### Calculated band gaps of crystals that contain magnesium

I calculated the band gaps of 15 crystals that contain magnesium with revPBE, using FLEUR MaX-R8.1, and put the results in the table below. For the structures I used PBE relaxations done in advance, with a different method from the one used here. The mean atomic mass in the table is taken from the formula and is not a calculation result.

```
crystal              band gap (eV)  mean atomic mass (u)
BaMg2As2 (P-3m1)              1.17                  67.2
Mg3ZnO4 (P4/mmm)              2.55                  25.3
MgO (rock salt)               4.59                  20.2
MgRh2O4 (spinel)              1.14                  42.0
BaMg2P2 (P-3m1)               1.25                  49.6
MgPt2 (cubic Laves)           0.00                 138.2
MgZnO2 (P3m1)                 1.83                  30.4
Mg2Sc (I4_1/amd)              0.00                  31.2
BaMg2Sb2 (P-3m1)              0.95                  85.9
Mg6ZnCdO8 (C2/m)              2.65                  28.2
MgZnRh4O8 (F-43m)             0.87                  45.0
MgZn3O4 (Cm)                  1.37                  35.6
YMgAuPb (F-43m)               0.00                 129.3
MgVPBr (P4/mmm)               0.00                  46.5
BaMg2Bi2 (P-3m1)              0.52                 120.8
```

Crystals with a higher mean atomic mass mostly have a smaller band gap, though not in every case. One case that doesn't fit is BaMg2As2 compared with Mg2Sc. The mean atomic mass of BaMg2As2 is 67.2 u and that of Mg2Sc is 31.2 u, but the band gap of BaMg2As2 (1.17 eV) is larger than the 0.00 eV of Mg2Sc.

The band gap drops steadily along BaMg2P2 1.25 eV, BaMg2As2 1.17 eV, BaMg2Sb2 0.95 eV, BaMg2Bi2 0.52 eV, where the only change is one element moving down the group. The 7 crystals that contain oxygen have a mean band gap of 2.14 eV, the others one of 0.49 eV.